### Table of formation energy, lattice parameter a, lattice parameter b and density for crystals of space group Fmm2 that contain sulfur

The table below lists formation energy, lattice parameter a, lattice parameter b and density for 6 crystals of space group Fmm2 that contain sulfur, calculated with PET-OMat-S in UPET 0.3.1.

| crystal | formation energy (eV/atom) | a (Å) | b (Å) | density (g/cm³) |
|---|---|---|---|---|
| Tl4SeS3 | -0.2367 | 7.0325 | 11.423 | 7.237 |
| CoCu2SnS4 | -0.3260 | 7.6707 | 7.672 | 4.547 |
| MnCu2SnSe2S2 | -0.3754 | 7.9888 | 7.984 | 4.870 |
| Cs4Si3S3 | -0.5151 | 8.6853 | 10.627 | 3.207 |
| Cs4Ge3S3 | -0.5732 | 9.1552 | 10.495 | 3.655 |
| Cs4Sn3S3 | -0.6304 | 10.0064 | 10.229 | 3.800 |

Values of formation energy range from -0.6304 eV/atom for Cs4Sn3S3 to -0.2367 eV/atom for Tl4SeS3. The ranking by formation energy is the exact reverse of the ranking by lattice parameter a, without exception. The 3 crystals that contain caesium have a mean formation energy of -0.5729 eV/atom. The others average -0.3127 eV/atom.